## Maximum zone-centre phonon frequency without LO shift, density and mean nearest-neighbour distance of crystals of three elements

The table holds 16 crystals of three elements. It lists their maximum zone-centre phonon frequency without LO shift, density and mean nearest-neighbour distance. VASP was used to compute these with PBEsol.

```
crystal           max. phonon at Γ, no LO shift (cm⁻¹)  density (g/cm³)  mean nearest-neighbour distance (Å)
Na3PSe4 (I-43m)                                  402.5             3.64                                 2.50
Al4SbAs3 (Cm)                                    360.0             3.86                                 2.48
K2SnI6 (Fm-3m)                                   162.2             4.29                                 3.12
LiInSe2 (Pna2_1)                                 351.9             4.48                                 2.54
TiNbSi4 (Amm2)                                   455.9             4.91                                 2.50
LiSbSe2 (R-3m)                                   246.5             5.31                                 2.80
BaTiO3 (Amm2)                                    519.6             6.03                                 2.07
RbZnBi (P4/nmm)                                  151.0             6.19                                 3.11
ZrTi2N3 (P-3m1)                                  589.1             6.25                                 2.15
LuPO3 (R-3c)                                     498.0             6.63                                 1.81
NiPdSi2 (P2_1/m)                                 394.1             6.93                                 2.33
Zr2GaSb3 (P-4m2)                                 205.7             7.80                                 2.89
NaTaN2 (R-3m)                                    664.4             8.15                                 2.20
InCd2Ag (F-43m)                                  107.7             8.93                                 3.00
Hf2SnO6 (P-3m1)                                  594.2             9.85                                 2.17
HfTiN2 (Pmmn)                                    583.1            10.14                                 2.15
```

Crystals with a higher maximum zone-centre phonon frequency without LO shift mostly have a smaller mean nearest-neighbour distance. This is a tendency, not a strict rule. NaTaN2 and LuPO3 go against this tendency. NaTaN2 has the higher maximum zone-centre phonon frequency without LO shift, 664.4 cm⁻¹ against 498.0 cm⁻¹. Yet its mean nearest-neighbour distance is larger, 2.20 Å against 1.81 Å.